## Calculated net spin moment per atom, formation energy and lattice parameter a of crystals of space group P2/m that contain cobalt

The table below lists the net spin moment per atom, formation energy and lattice parameter a of 6 crystals of space group P2/m that contain cobalt, as calculated with PBE+U in VASP. The mean atomic mass is included for reference. It is derived from the composition, not calculated.

| crystal | net moment per atom (μB) | formation energy (eV/atom) | a (Å) | mean atomic mass (u) |
|---|---|---|---|---|
| Gd4In5Co2 | 2.52 | -0.350 | 7.74 | 120.1 |
| CoPtIr2O6 | 0.00 | -1.083 | 6.14 | 73.4 |
| Co11CuO16 | 0.07 | -1.340 | 5.79 | 34.6 |
| Gd2CoNi2Si6 | 0.00 | -0.430 | 6.94 | 59.9 |
| Na4Mn7CoO16 | 0.93 | -1.887 | 6.06 | 28.3 |
| Na4Cr3CoO8 | 0.19 | -2.082 | 5.20 | 27.2 |

A tendency can be seen for the lattice parameter a to be larger in those crystals whose formation energy is higher. Co11CuO16 and Na4Mn7CoO16 illustrate that the relation is not strict: Co11CuO16 has the higher formation energy of the two (-1.340 eV/atom against -1.887 eV/atom), yet the smaller lattice parameter a (5.79 Å against 6.06 Å). At the upper end of the lattice parameter a values stands Gd4In5Co2, with 7.74 Å. At the lower end stands Na4Cr3CoO8, with 5.20 Å.